For this exercise, 10 crystals of space group C2/m that contain oxygen were calculated with PBE in VASP, and the table gives their volume per atom, band gap and effective electron mass. The mean atomic mass is taken from the formula, not computed in the calculations.

| crystal | volume per atom (Å³) | band gap (eV) | mean atomic mass (u) | electron mass (mₑ) |
|---|---|---|---|---|
| Ta2Cu2O7 | 18.53 | 0.929 | 55 | 2.7 |
| Nb2Cu2O7 | 18.52 | 0.772 | 39 | 2.1 |
| Ba2SnPbO6 | 15.63 | 0.337 | 70 | 0.7 |
| V2Cu2O7 | 15.62 | 0.590 | 31 | 1.5 |
| Ti3Bi4O12 | 13.44 | 1.796 | 62 | 0.6 |
| BaTi2O5 | 13.06 | 1.872 | 39 | 0.9 |
| Mg2HfSn2O8 | 12.90 | 2.216 | 46 | 0.3 |
| Sr2MgB2O6 | 11.69 | 4.589 | 29 | 0.5 |
| Mg5Zn2O7 | 9.76 | 2.734 | 26 | 0.3 |
| Li2Al3AgO6 | 9.48 | 2.408 | 25 | 0.5 |

Crystals with a larger volume per atom mostly have a larger effective electron mass as well. A case that runs against it is Mg2HfSn2O8, whose volume per atom of 12.90 Å³ exceeds the 9.48 Å³ of Li2Al3AgO6, while its effective electron mass of 0.3 mₑ is smaller than the value for Li2Al3AgO6, 0.5 mₑ.

The effective electron mass increases steadily down the group: V2Cu2O7 1.5 mₑ, Nb2Cu2O7 2.1 mₑ, Ta2Cu2O7 2.7 mₑ. Splitting the table helps: the 3 crystals that contain copper average 2.1 mₑ in effective electron mass, while the others average 0.5 mₑ.